Densities for crystals that contain lanthanum

For 13 crystals that contain lanthanum, the densities were calculated in VASP 6.6.1 with PBEsol. The results are tabulated here. Mean atomic mass: from the formula, not computed.

| crystal | structure | density (g/cm³) | mean atomic mass (u) |
|---|---|---|---|
| LaZrAl8 | C2/m | 3.82 | 45 |
| LaAlS3 | cubic perovskite | 4.41 | 52 |
| NaLaZr2O6 | Pmm2 | 5.26 | 44 |
| LaSc | P4/mmm | 5.33 | 92 |
| KLaSn2Te6 | P4/mmm | 5.41 | 118 |
| La3Mg | Cu3Au type | 5.77 | 110 |
| KLaBi | Imm2 | 5.89 | 129 |
| LaTiO3 | cubic perovskite | 6.54 | 47 |
| LiLaCdSb2 | Pmmm | 6.60 | 100 |
| LaLuYAlO6 | R3 | 6.63 | 53 |
| La2TiInO6 | P4/mmm | 6.85 | 54 |
| La3Ag3Si2Ge | P-6 | 7.27 | 97 |
| LaNiO3 | R-3c | 7.45 | 49 |

LaNiO3 has the highest density in the table (7.45 g/cm³), and LaZrAl8 has the lowest density (3.82 g/cm³). In this set, the density is no guide to the mean atomic mass. Mean density: 4.95 g/cm³ for the 3 crystals that contain aluminium, 6.24 g/cm³ for the rest.